For this exercise we took 6 point defects in crystals that contain aluminium and calculated their gap between filled and empty levels and maximum atomic spin moment with revTPSS, using VASP. The results are in the table. As a first step, done beforehand, the crystal structures had been relaxed with PBEsol.

| crystal | crystal structure | defect | gap between filled and empty levels (eV) | max. spin moment of an atom (μB) |
|---|---|---|---|---|
| Al4GaInN6 | Cm | H interstitial, cell of 37 atoms | 0.00 | 0.2 |
| GaAl3N4 | P-43m | C-doped, cell of 32 atoms | 0.00 | 0.3 |
| Al3GaO6 | R3 | Ga vacancy, cell of 39 atoms | 0.00 | 0.4 |
| ScAl6GaN8 | C2/m | N vacancy (next to 4 Al, 1 Ga and 1 Sc), cell of 47 atoms | 0.03 | 0.3 |
| AlGa3O6 | Cm | Ga vacancy (site 3 of 3), cell of 29 atoms | 0.14 | 0.6 |
| SrAl2B2O7 | R32 | B vacancy, cell of 35 atoms | 0.67 | 0.8 |

Averaged over the 3 crystals that contain oxygen, the gap between filled and empty levels was 0.27 eV. Averaged over the others, it was 0.01 eV. The maximum atomic spin moment and the gap between filled and empty levels tended to move together. Crystals whose maximum atomic spin moment was larger mostly had a gap between filled and empty levels that was larger. The trend breaks for the Ga vacancy in Al3GaO6 and the N vacancy in ScAl6GaN8. Although the maximum atomic spin moment of the Ga vacancy in Al3GaO6 is larger (0.4 μB, compared with 0.3 μB for the N vacancy in ScAl6GaN8), the gap between filled and empty levels of the Ga vacancy in Al3GaO6 is smaller (0.00 eV, compared with 0.03 eV).